The table below lists 17 crystals that contain yttrium with their volume per atom and maximum zone-centre phonon frequency without LO shift, all calculated with optB88-vdW in CP2K 2026.2.

```
crystal      structure  volume per atom (Å³)  max. phonon at Γ, no LO shift (cm⁻¹)
YH2           fluorite                 11.51                               1130.97
YScAlN3           P3m1                 11.54                                661.85
YSc2AlN4          Pmmm                 11.61                                628.23
YAlInN3           P3m1                 12.20                                608.52
YSc2InN4         I-4m2                 12.78                                499.78
YSc2InN4          Pmmm                 12.78                                594.33
YC2             I4/mmm                 13.82                               1653.82
YN           rock salt                 14.75                                183.67
YRh          CsCl type                 20.10                                138.96
YAl2Si2          P-3m1                 20.16                                369.32
YZn          CsCl type                 22.74                                136.81
YAg          CsCl type                 24.00                                118.07
YPtSb     half-Heusler                 24.47                                174.71
YHg          CsCl type                 25.74                                 95.05
YCd          CsCl type                 26.28                                118.07
YBi          rock salt                 31.86                                134.82
Y2Ge2Te5         P-3m1                 32.15                                187.15
```

- Crystals with a larger volume per atom mostly have a lower maximum zone-centre phonon frequency without LO shift, although this is a tendency rather than a strict rule.
- Compare Y2Ge2Te5 with YAg. Although the volume per atom of Y2Ge2Te5 (32.15 Å³) is larger than that of YAg (24.00 Å³), the maximum zone-centre phonon frequency without LO shift of Y2Ge2Te5 (187.15 cm⁻¹) is higher than that of YAg (118.07 cm⁻¹).
- Among these crystals, YC2 has the highest maximum zone-centre phonon frequency without LO shift, at 1653.82 cm⁻¹, and YHg the lowest maximum zone-centre phonon frequency without LO shift, at 95.05 cm⁻¹.